**Data set of formation energy, density and volume per atom for crystals that contain silver**

The formation energy, density and volume per atom given here for 16 crystals that contain silver were obtained by calculation, using PET-OMAD-S as implemented in UPET 0.3.1. The mean atomic mass needs no calculation. It is given by the formula of each crystal.

```
crystal              formation energy (eV/atom)  density (g/cm³)  volume per atom (Å³)  mean atomic mass (u)
Zr2Ag (Cmmm)                              -0.01              8.1                 19.95                 96.77
Li2CuAgS2 (P-6m2)                         -0.60              4.4                 15.64                 41.57
CsKScAgCl6 (F-43m)                        -1.80              3.3                 27.03                 53.75
CsKAgAuCl6 (F-43m)                        -1.08              4.4                 25.76                 68.95
Cu2AgSn (P3m1)                             0.23              9.0                 16.31                 88.42
AgP2 (P2_1/c)                             -0.03              5.1                 18.31                 56.61
CaGaAgSb2 (P3m1)                          -0.35              5.9                 26.11                 92.24
ZnAg3 (P6_3/mmc)                          -0.04             10.2                 15.88                 97.25
Al3Ag (P2/c)                              -0.01              4.8                 16.28                 47.20
ZnCuAgSnTe4 (Ama2)                        -0.13              6.1                 29.68                108.24
Mg4AgAu3Sb4 (P-43m)                       -0.39              7.9                 22.46                106.92
AgPd3 (Cu3Au type)                         0.00             11.8                 15.00                106.78
Mg4AgAs3 (P-6m2)                          -0.21              4.1                 21.87                 53.73
MgAg3 (P6_3/mmc)                          -0.17              8.5                 16.97                 86.98
AgW3 (Cu3Au type)                          0.56             17.5                 15.65                164.85
Ag3SbS3 (R3c)                             -0.13              6.0                 21.28                 77.36
```

Crystals with a higher formation energy mostly have a higher density as well, though not in every case. Compare Al3Ag with MgAg3. Although Al3Ag has the higher formation energy (-0.01 eV/atom, against -0.17 eV/atom for MgAg3), its density of 4.8 g/cm³ is lower than the 8.5 g/cm³ of MgAg3.